Below are 12 point defects in crystals that contain oxygen with their distance to the site's neighbours and change in volume per atom, each calculated in VASP using PBEsol.

| crystal | crystal structure | defect | mean distance to neighbours (Å) | change in volume (%) |
|---|---|---|---|---|
| SrCu2O2 | I4_1/amd | 25% N | 1.79 | 0.65 |
| LiInO | P4/mmm | Zn-doped, −1.5% biaxial strain in the (001) plane, cell of 24 atoms | 1.83 | 0.36 |
| YNbO4 | P2/c | W-doped, cell of 24 atoms | 1.91 | 0.14 |
| PtRu3O8 | Cmmm | 3.12% N | 1.91 | 0.07 |
| Sc2SO2 | P6_3/mmc | Ti-doped, cell of 30 atoms | 2.05 | -0.84 |
| TaBO4 | I4_1/amd | W-doped, cell of 36 atoms | 2.06 | 0.06 |
| TiVO3 | R3c | Mg-doped, cell of 40 atoms | 2.06 | 0.27 |
| AlFeBi2O6 | R3 | Mg-doped, cell of 40 atoms | 2.06 | 0.87 |
| TiZnO3 | C2/m | Mg-doped, cell of 30 atoms | 2.11 | -0.12 |
| Mg2Ti3O8 | P6_3mc | Ag-doped, cell of 26 atoms | 2.11 | 3.06 |
| MnCr2O4 | I4_1md | P-doped, cell of 28 atoms | 2.23 | 2.41 |
| KLaO2 | R-3m | Y-doped, cell of 28 atoms | 2.32 | -1.94 |

No clear trend links distance to the site's neighbours to change in volume per atom in this table. Of all entries, Ag-doped Mg2Ti3O8 has the largest change in volume per atom, 3.06 %, and Y-doped KLaO2 the smallest, -1.94 %.